For 8 crystals of two elements, the lattice thermal conductivity at 300 K and Young's modulus were computed with r2SCAN using VASP, and the results are collected in the following table.

| crystal | structure | lattice thermal conductivity at 300 K (W/(m K)) | Young's modulus (GPa) |
|---|---|---|---|
| MgTe | wurtzite | 16 | 35.90 |
| HgTe | zinc blende | 1 | 37.20 |
| AlP | wurtzite | 97 | 128.05 |
| Si5Sn | P3m1 | 49 | 139.14 |
| TiO2 | I4_1/amd | 11 | 171.02 |
| TeO3 | R-3c | 60 | 261.88 |
| AlN | P4_2/mnm | 247 | 274.98 |
| SiC | P6_3mc | 403 | 471.76 |

In general, the Young's modulus is higher where the lattice thermal conductivity at 300 K is higher. A counterexample is AlP, whose lattice thermal conductivity at 300 K (97 W/(m K)) is higher than that of TiO2 (11 W/(m K)) but whose Young's modulus (128.05 GPa) is lower than the value for TiO2 (171.02 GPa). The 3 crystals that contain tellurium have a mean Young's modulus of 111.66 GPa, against 236.99 GPa for the rest. The lowest Young's modulus was calculated for MgTe, 35.90 GPa, whereas SiC reaches the highest Young's modulus in the set, 471.76 GPa.